Here we turn to 10 crystals of space group Cm. Their Young's modulus, minimum optical phonon frequency and mean nearest-neighbour distance, as listed in the table, come from calculations with PET-OMat-S performed in UPET.

\begin{tabular}{lrrr}
\hline
crystal & Young's modulus (GPa) & min. optical phonon at Γ (cm⁻¹) & mean nearest-neighbour distance (Å) \\
\hline
Ta2NbW3C6 & 485 & 121 & 2.222 \\
NiCu2Ru & 159 & 105 & 2.522 \\
MgNbVO6 & 96 & 90 & 1.840 \\
Ge5C3 & 162 & 79 & 1.923 \\
TaVAl2O8 & 196 & 77 & 1.825 \\
Nb3Co6AgW3 & 246 & 69 & 2.491 \\
Si7Ge4Sn & 121 & 61 & 2.420 \\
SiGe & 127 & 61 & 2.402 \\
AlGa6Sb7 & 74 & 49 & 2.691 \\
In3CuSn & 11 & 11 & 3.005 \\
\hline
\end{tabular}

The Young's modulus ranges from 11 GPa for In3CuSn to 485 GPa for Ta2NbW3C6. The table shows a general tendency for the minimum optical phonon frequency to rise with the Young's modulus, even if individual crystals depart from it. The tendency is not without exceptions. Thus Nb3Co6AgW3 has a higher Young's modulus than NiCu2Ru (246 GPa against 159 GPa), yet its minimum optical phonon frequency is lower: 69 cm⁻¹ compared with 105 cm⁻¹. In the case of TaVAl2O8 and MgNbVO6, the trend fails as well. With 196 GPa, the Young's modulus of TaVAl2O8 is higher than that of MgNbVO6 (96 GPa), whereas the minimum optical phonon frequency of TaVAl2O8, at 77 cm⁻¹, is lower than the 90 cm⁻¹ of MgNbVO6. The 3 crystals that contain niobium have a mean Young's modulus of 276 GPa, compared with 121 GPa for the rest.